### Calculated c-axis thermal expansion coefficient at 300 K and longitudinal speed of sound for crystals that contain lanthanum

Calculations with PBEsol in VASP 6.6.1 gave the c-axis thermal expansion coefficient at 300 K and longitudinal speed of sound listed here. The table holds 10 crystals that contain lanthanum.

```
crystal	structure	c-axis thermal expansion coefficient at 300 K (×10⁻⁶/K)	longitudinal speed of sound (km/s)
LaPO4	I4_1/amd	5	6.05
KLaO2	R-3m	24	5.06
La2SO2	P-3m1	10	5.50
CsLaS2	R-3m	19	3.97
RbLaO2	R-3m	21	4.68
NaLaO2	R-3m	36	4.80
RbLaS2	R-3m	23	4.21
La2O3	P-3m1	17	5.19
LaHg2	P6/mmm	47	2.93
LaAlSi	I4_1md	7	5.82
```

The largest c-axis thermal expansion coefficient at 300 K in the table belongs to LaHg2. The smallest belongs to LaPO4. Compare longitudinal speed of sound and c-axis thermal expansion coefficient at 300 K. In most cases, the crystal with the higher longitudinal speed of sound has the smaller c-axis thermal expansion coefficient at 300 K. KLaO2 and CsLaS2 are one exception. The longitudinal speed of sound of KLaO2 is higher (5.06 km/s against 3.97 km/s). But its c-axis thermal expansion coefficient at 300 K is larger (24 ×10⁻⁶/K against 19 ×10⁻⁶/K). The c-axis thermal expansion coefficient at 300 K falls down the group in NaLaO2 36 ×10⁻⁶/K, KLaO2 24 ×10⁻⁶/K, RbLaO2 21 ×10⁻⁶/K. There is no step where it rises.